# Computed band gaps for a set of crystals that contain indium

Calculations with rev-vdW-DF2 in CP2K gave the band gaps of the 10 crystals that contain indium shown below. Relaxation of the structures was done separately, with PBEsol, before the present calculations. Mean atomic mass is determined by the formula and was not calculated.

\begin{tabular}{lrrr}
\hline
crystal & structure & band gap (eV) & mean atomic mass (u) \\
\hline
GaInO3 & C2/m & 1.62 & 47 \\
AlInP2 & Pmc2\_1 & 1.56 & 51 \\
Sc4InN5 & I4/m & 0.97 & 36 \\
Sc2AlInN4 & Cmmm & 0.90 & 36 \\
AlIn3N4 & C2/m & 0.65 & 53 \\
AlIn2SbAs2 & Imm2 & 0.00 & 88 \\
K2InTlSe2O2 & Pmm2 & 0.00 & 73 \\
InCuSe2 & I-42d & 0.00 & 84 \\
InSn & I-4m2 & 0.00 & 117 \\
In4SnPb3 & I-42m & 0.00 & 150 \\
\hline
\end{tabular}

Where the band gap is larger, the mean atomic mass is mostly lower. Compare AlInP2 and Sc2AlInN4. The band gap is larger for AlInP2 (1.56 eV) than for Sc2AlInN4 (0.90 eV), while the mean atomic mass is higher for AlInP2 (51 u) than for Sc2AlInN4 (36 u).